6 elemental crystals, each with its elastic constant C44 and maximum zone-centre phonon frequency without LO shift. The numbers come from my MEAM calculations in LAMMPS.

```
crystal,structure,C44 (GPa),"max. phonon at Γ, no LO shift (cm⁻¹)"
C,diamond,458,740
Si,diamond,79,514
Co,Fd-3m,99,424
Li,R-3m,4,227
Pd,P6_3/mmc,42,194
Y,hcp,22,139
```

The elastic constant C44 is highest for C, with 458 GPa, and lowest for Li, with 4 GPa. Where the maximum zone-centre phonon frequency without LO shift is higher, the elastic constant C44 is mostly higher as well. Si and Co go against this. Si has the higher maximum zone-centre phonon frequency without LO shift (514 cm⁻¹ against 424 cm⁻¹), yet its elastic constant C44 is lower: 79 GPa against 99 GPa.